Table of Young's moduli for crystals of two elements

This table covers 9 crystals of two elements. Listed are Young's moduli, calculated at the PET-OMat-S+D3(BJ) level with UPET 0.3.1. Mean atomic mass comes directly from the chemical formula, not from the calculations.

| crystal | structure | Young's modulus (GPa) | mean atomic mass (u) |
|---|---|---|---|
| GaAs | Pa-3 | 97.59 | 72 |
| ZnSe | P4/nmm | 50.76 | 72 |
| CdO | zinc blende | 47.55 | 64 |
| BiF5 | I4/m | 42.57 | 51 |
| SeS5 | C2 | 25.76 | 40 |
| ScN | rock salt | 383.70 | 29 |
| MgCl2 | P-4m2 | 22.07 | 32 |
| SiS2 | Ibam | 29.62 | 31 |
| SnO2 | Pbcn | 206.53 | 50 |

Young's modulus is highest for ScN (383.70 GPa) and lowest for MgCl2 (22.07 GPa). Mean atomic mass does not follow Young's modulus in any clear way across this table.